**Films with (101) faces: mean nearest-neighbour distance and work function**

The table below lists the mean nearest-neighbour distance and work function of 9 films with (101) faces, calculated with LDA in CP2K.

| crystal | crystal structure | film | mean nearest-neighbour distance (Å) | work function (eV) |
|---|---|---|---|---|
| ZrGeSb(101) | P4/nmm | 10.4 Å | 2.766 | 4.8 |
| Co2Sn3Bi(101) | – | 8 Å, Bi at the surface | 2.582 | 4.4 |
| ScCo2Sn3(101) | – | 8 Å, Sc at the surface | 2.526 | 4.0 |
| Co2SiSn3(101) | – | 8 Å, Si at the surface | 2.427 | 4.8 |
| TlNi2TeS(101) | – | 7 Å, Te at the surface | 2.347 | 4.5 |
| TlNi2S2(101) | – | 7 Å, S at the surface | 2.266 | 4.9 |
| Cu3SeO2(101) | – | 8 Å, Se at the surface | 1.958 | 5.0 |
| Cu3SO2(101) | – | 8 Å, S at the surface | 1.934 | 5.4 |
| CuO(101) | – | 8 Å, O at the surface | 1.852 | 5.8 |

The work function and the mean nearest-neighbour distance mostly moved in opposite directions: where the work function was larger, the mean nearest-neighbour distance was usually smaller. Comparing ZrGeSb(101) with ScCo2Sn3(101) gave an exception. ZrGeSb(101) had a larger work function, 4.8 eV against 4.0 eV, and still a mean nearest-neighbour distance that was larger, 2.766 Å against 2.526 Å.